Results for crystals that contain nitrogen: effective electron mass, effective hole mass and minimum direct gap

The effective electron mass, effective hole mass and minimum direct gap shown here for 10 crystals that contain nitrogen come from mBJ calculations run in VASP. All calculations start from structures relaxed with PBE.

| crystal | electron mass (mₑ) | hole mass (mₑ) | minimum direct gap (eV) |
|---|---|---|---|
| Al5GaN6 (P31m) | 0.32 | 0.79 | 4.769 |
| ZnSiN2 (Pna2_1) | 0.35 | 1.39 | 4.586 |
| YAlGa2N4 (Pm) | 0.26 | 1.74 | 3.003 |
| ScInN2 (C2/m) | 0.91 | 0.80 | 2.972 |
| YSc2Al2N5 (C2/m) | 0.44 | 0.50 | 2.430 |
| Sc2AlGaN4 (R3m) | 0.54 | 0.84 | 2.333 |
| ZrGe2N4 (R3m) | 0.19 | 0.76 | 1.760 |
| YSc2InN4 (P4mm) | 0.42 | 0.48 | 1.399 |
| GaIn4N5 (R3m) | 0.09 | 0.26 | 0.728 |
| Al3PN2 (Imm2) | 0.35 | 0.42 | 0.684 |

In most cases, the crystals whose minimum direct gap is larger also have a larger effective hole mass. One exception is Al5GaN6: its minimum direct gap is larger than that of YAlGa2N4 (4.769 eV against 3.003 eV), yet its effective hole mass is smaller (0.79 mₑ against 1.74 mₑ). A similar minimum direct gap does not imply a similar effective hole mass: YAlGa2N4 and ScInN2 have 3.003 eV and 2.972 eV, but 1.74 mₑ and 0.80 mₑ.